Below you will find 11 films that contain tellurium, each with its band gap, ionisation energy, surface energy and mean nearest-neighbour distance. These numbers were calculated, not measured: the method is PBE, and the program is GPAW.

```
crystal            crystal structure    film  band gap (eV)  ionisation energy (eV)  surface energy (J/m²)  mean nearest-neighbour distance (Å)
Be2Cd2TeS3(11-20)               P3m1   7.8 Å          1.686                   5.409                   −0.1                                 2.27
CdSnTe3(11-20)                   R3m   4.4 Å          1.085                   5.037                    0.0                                 2.85
CdPbTe2(11-20)                  R-3m   4.5 Å          1.057                   4.938                    0.1                                 2.86
SnPbTeS(010)                      Cm   4.4 Å          1.274                   4.711                    0.1                                 2.74
NaAuTe(11-20)               P6_3/mmc   9.4 Å          1.958                   5.149                    0.1                                 2.78
PbTe(001)                  rock salt  13.1 Å          1.107                   4.639                    0.1                                 3.08
GeTe(11-20)                      R3m  12.7 Å          0.666                   4.765                    0.2                                 2.81
Cd3TeSeS(010)                   Imm2   8.8 Å          1.165                   5.425                    0.2                                 2.61
ZnCd2TeSe2(11-20)               P3m1   8.8 Å          1.394                   5.556                    0.3                                 2.57
LiGaTe2(110)                   I-42d   6.8 Å          1.804                   5.564                    0.3                                 2.62
AlCuTe2(110)                   I-42d  10.8 Å          0.962                   5.036                    0.3                                 2.58
```

The ionisation energy and the mean nearest-neighbour distance tend to move in opposite directions: where the ionisation energy is higher, the mean nearest-neighbour distance is mostly smaller. Here is one case that does not fit: the ionisation energy is 5.037 eV for CdSnTe3(11-20) and 4.711 eV for SnPbTeS(010), while the mean nearest-neighbour distance is 2.85 Å for CdSnTe3(11-20) and 2.74 Å for SnPbTeS(010), so CdSnTe3(11-20) has the larger mean nearest-neighbour distance of the two. Likewise, LiGaTe2(110) has a higher ionisation energy than Be2Cd2TeS3(11-20) (5.564 eV and 5.409 eV), and still its mean nearest-neighbour distance (2.62 Å) is larger than that of Be2Cd2TeS3(11-20) (2.27 Å). The highest ionisation energy belongs to LiGaTe2(110) (5.564 eV), and the lowest to PbTe(001) (4.639 eV).